The table below lists the density of states at the Fermi level, lattice parameter c, formation energy and Fermi velocity of 6 crystals of the NiAs type, all calculated with r2SCAN in the unnamed code.

| crystal | DOS at the Fermi level (states/eV per atom) | c (Å) | formation energy (eV/atom) | mean Fermi velocity (×10⁵ m/s) |
|---|---|---|---|---|
| GaAs | 0.4 | 6.31 | 0.00 | 8.237 |
| AuSn | 0.3 | 5.59 | -0.13 | 11.854 |
| RhBi | 0.6 | 5.69 | -0.19 | 6.905 |
| MoP | 0.4 | 6.40 | -0.65 | 6.047 |
| ZrC | 0.2 | 5.32 | -0.87 | 6.720 |
| LuS | 0.6 | 6.78 | -2.01 | 4.661 |

The formation energy ranged from -2.01 eV/atom for LuS to 0.00 eV/atom for GaAs, so these two crystals had the lowest and the highest formation energy in the set. Across the table, the Fermi velocity was generally higher for crystals whose formation energy was higher. Comparing GaAs with AuSn went against the tendency: the formation energy of GaAs was higher (0.00 eV/atom against -0.13 eV/atom), yet its Fermi velocity was lower (8.237 ×10⁵ m/s against 11.854 ×10⁵ m/s).